Defect formation energy and maximum shift of a host atom of zinc vacancies

Each row is one of 13 zinc vacancies. The defect formation energy and maximum shift of a host atom come from calculations with PET-OMat-S. The program was UPET 0.3.1.

```
crystal,crystal structure,defect,defect formation energy (eV),max. shift of a host atom (Å)
ZnNi2Ge,Heusler,"Zn vacancy, cell of 31 atoms",0.733,0.05
ZnCr2Se4,spinel,"Zn vacancy, cell of 27 atoms",1.585,0.07
Zn2Pt,antifluorite,"Zn vacancy, cell of 23 atoms",1.670,0.03
ZnSnAs2,P3m1,"Zn vacancy, cell of 35 atoms",2.066,0.20
ZnHgSe2,R3m,"Zn vacancy, cell of 27 atoms",2.586,0.27
Zn2BeTeSe2,P3m1,"Zn vacancy (next to 4 Se), cell of 23 atoms",2.992,0.13
Zn6Se5S,Cm,"Zn vacancy (site 4 of 6), cell of 23 atoms",3.231,0.12
Mg3ZnO4,Pm-3m,"Zn vacancy, cell of 31 atoms",3.667,0.15
Mg3Zn3SeS5,P3m1,"Zn vacancy (next to 4 S), cell of 35 atoms",3.897,0.10
ZnBe3O4,Amm2,"Zn vacancy, cell of 31 atoms",4.244,0.22
ZnCdGe2O6,R3,"Zn vacancy, cell of 39 atoms",5.102,0.22
ZnCdO2,R3m,"Zn vacancy, cell of 27 atoms",5.192,0.47
MgZn4O5,Imm2,"Zn vacancy (site 2 of 2), cell of 29 atoms",5.427,0.24
```

Compare the defect formation energy with the maximum shift of a host atom. In most cases the crystal whose defect formation energy is higher also has the larger maximum shift of a host atom. The Zn vacancy in Mg3Zn3SeS5 and the Zn vacancy in ZnSnAs2 break the pattern. With 3.897 eV against 2.066 eV, the Zn vacancy in Mg3Zn3SeS5 has the higher defect formation energy. Its maximum shift of a host atom of 0.10 Å is smaller than the 0.20 Å of the Zn vacancy in ZnSnAs2. Likewise, compare the Zn vacancy in Mg3ZnO4 with the Zn vacancy in ZnHgSe2. With 3.667 eV, the Zn vacancy in Mg3ZnO4 has the higher defect formation energy, while the Zn vacancy in ZnHgSe2 has 2.586 eV. Still, the maximum shift of a host atom of the Zn vacancy in Mg3ZnO4 is smaller: 0.15 Å, whereas the Zn vacancy in ZnHgSe2 has 0.27 Å. For the 5 crystals that contain oxygen, the defect formation energy averages 4.726 eV. For all the others it averages 2.345 eV. The Zn vacancy in ZnCdGe2O6 and the Zn vacancy in ZnCdO2 have almost the same defect formation energy: 5.102 eV and 5.192 eV. Their maximum shift of a host atom differs clearly, 0.22 Å against 0.47 Å. The defect formation energy ranges from 0.733 eV for the Zn vacancy in ZnNi2Ge to 5.427 eV for the Zn vacancy in MgZn4O5.